# A comparison of estimated Vickers hardness and effective electron mass for crystals that contain phosphorus

In the following table I have gathered the estimated Vickers hardness and effective electron mass of 17 crystals that contain phosphorus, which were obtained from GFN1-xTB calculations carried out in tblite.

| crystal | structure | estimated Vickers hardness (GPa) | electron mass (mₑ) |
|---|---|---|---|
| B6PN5 | Cm | 41.0 | 1.508 |
| B3PN2 | Cm | 33.3 | 0.724 |
| B8P3N5 | Cm | 31.9 | 0.975 |
| B2PN | R3m | 25.8 | 0.701 |
| B4P3N | P6_3mc | 24.7 | 0.972 |
| B4P3N | P-43m | 24.1 | 0.923 |
| B6AsP2N3 | P31m | 23.8 | 0.655 |
| B6P5N | P31m | 23.5 | 0.907 |
| B5P4N | Cm | 21.4 | 0.931 |
| B3P2N | P3m1 | 21.4 | 0.490 |
| B3AsP2 | Cmc2_1 | 20.4 | 0.528 |
| BP | zinc blende | 20.4 | 0.519 |
| B5As2P3 | R3m | 20.1 | 0.447 |
| B4As3P | P-43m | 19.6 | 0.360 |
| B6SbAsP4 | C222 | 18.4 | 0.461 |
| B3AsPN | Cm | 17.4 | 0.383 |
| GaB3P2N2 | Cm | 12.1 | 0.329 |

At 1.508 mₑ, the effective electron mass of B6PN5 is the largest in the table, whereas GaB3P2N2 has the smallest effective electron mass, with 0.329 mₑ. The effective electron mass and the estimated Vickers hardness appear to be linked, since a larger effective electron mass generally comes with a higher estimated Vickers hardness in this set. When B5P4N and B2PN are compared, the tendency is reversed: B5P4N has the larger effective electron mass, 0.931 mₑ against 0.701 mₑ, yet its estimated Vickers hardness is lower, 21.4 GPa against 25.8 GPa. The mean effective electron mass of the other crystals is 0.816 mₑ, while the 6 that contain arsenic reach a mean of 0.472 mₑ.